# Table of formation energy, mean nearest-neighbour distance and minimum direct gap: crystals of two elements

The table gives formation energy, mean nearest-neighbour distance and minimum direct gap for 10 crystals of two elements, calculated with PBE+D4 in CP2K. The mean atomic masses are fixed by the formulas and were not calculated.

| crystal | mean atomic mass (u) | formation energy (eV/atom) | mean nearest-neighbour distance (Å) | minimum direct gap (eV) |
|---|---|---|---|---|
| HgO (Imm2) | 108 | -0.2151 | 2.1967 | 0.210 |
| CdSe5 (Pmn2_1) | 85 | 0.0776 | 2.4388 | 0.400 |
| HgO (P3_221) | 108 | -0.3256 | 2.0836 | 1.191 |
| HgO (Pnma) | 108 | -0.3266 | 2.0774 | 1.389 |
| BP (wurtzite) | 21 | -0.5063 | 1.9418 | 2.792 |
| SrO (NiAs type) | 52 | -2.7201 | 2.5898 | 3.040 |
| SrO (rock salt) | 52 | -2.8110 | 2.5991 | 3.520 |
| NaCl (rock salt) | 29 | -1.9418 | 2.8337 | 4.976 |
| SiO2 (rutile) | 20 | -2.6798 | 1.7690 | 5.146 |
| KCl (CsCl type) | 37 | -2.0507 | 3.2836 | 5.187 |

At the ends of the formation energy range stand SrO (rock salt), with -2.8110 eV/atom, and CdSe5, with 0.0776 eV/atom. Minimum direct gap and formation energy tend to move in opposite directions in this table. The tendency fails for KCl and SrO (rock salt): minimum direct gap 5.187 eV against 3.520 eV, formation energy -2.0507 eV/atom against -2.8110 eV/atom. The crystal with the larger minimum direct gap, KCl, has the higher formation energy. Averaged over the 3 crystals that contain mercury, the formation energy is -0.2891 eV/atom, against -1.8046 eV/atom for the rest.